Point defects in crystals that contain gallium: outward shift of the neighbours and defect formation energy

Calculations with MACE-MPA-0 in MACE gave outward shift of the neighbours and defect formation energy for 11 point defects in crystals that contain gallium, as tabulated below.

```
crystal,crystal structure,defect,mean outward shift of neighbours (Å),defect formation energy (eV)
Li2Zn2GaSb,Pm,"Sb-on-Zn antisite (site 5 of 6), cell of 36 atoms",0.170,0.7
Al4GaCuO8,F-43m,"O vacancy (next to 3 Al and 1 Ga), cell of 27 atoms",-0.068,5.9
AlGaIn2O6,P-6m2,"Al-on-In antisite, cell of 30 atoms",-0.194,-2.8
GaCuS2,I-42d,"Cu vacancy, cell of 31 atoms",-0.060,0.5
AlGa2As2P,I-4m2,"As-on-Al antisite, cell of 30 atoms",0.057,1.9
GaInCu2S4,I-4,"In-on-Cu antisite (site 1 of 2), cell of 32 atoms",0.205,1.3
Ga2In3As3P2,R3m,"Ga vacancy (next to 1 As and 3 P), cell of 29 atoms",-0.567,2.5
GaInO3,P6_3/mmc,"Ga vacancy, cell of 29 atoms",0.180,8.7
GaInP2,Pm,"Ga-on-In antisite (site 1 of 3), cell of 24 atoms",-0.118,-0.3
AlGa2P3,P3m1,"Ga vacancy (site 1 of 2), cell of 23 atoms",-0.146,2.9
Al3GaO6,Cm,"O vacancy (site 1 of 6), cell of 29 atoms",-0.027,7.3
```

Outward shift of the neighbours does not follow defect formation energy in any clear way across this table. Of the crystals, 4 contain oxygen. Their defect formation energy averages 4.8 eV, against 1.4 eV for the remainder. Defect energies are given for neutral defects, with atoms exchanged with the pure elements.